Volume per atom and effective hole mass of crystals of space group I-4

The volume per atom and effective hole mass shown here for 13 crystals of space group I-4 were obtained by calculation, with LDA as the method and CP2K as the program.

```
crystal      volume per atom (Å³)  hole mass (mₑ)
MgAlGaSe4                    24.3           0.393
ZnGa2Te4                     29.0           0.188
Zn2GaPN4                     10.4           0.968
Si4PbC5                      11.2           0.511
AlGaCdTe4                    30.9           0.244
Al2CdTe4                     31.0           0.280
Si9Sn                        20.6           0.215
AlGaAg2Te4                   29.4           0.159
AlGaAg2Se4                   23.6           0.189
ZnAlGaSiAs4                  21.6           0.176
Si9C                         17.1           0.362
GaNO4                        10.6           2.570
GaAg2BS4                     17.8           0.719
```

- The effective hole mass spans from 0.159 mₑ for AlGaAg2Te4 up to 2.570 mₑ for GaNO4.
- There is an inverse tendency here: a larger effective hole mass usually comes with a smaller volume per atom.
- Al2CdTe4 does not fit this tendency: its effective hole mass is larger than that of ZnAlGaSiAs4 (0.280 mₑ against 0.176 mₑ), yet its volume per atom is larger (31.0 Å³ against 21.6 Å³).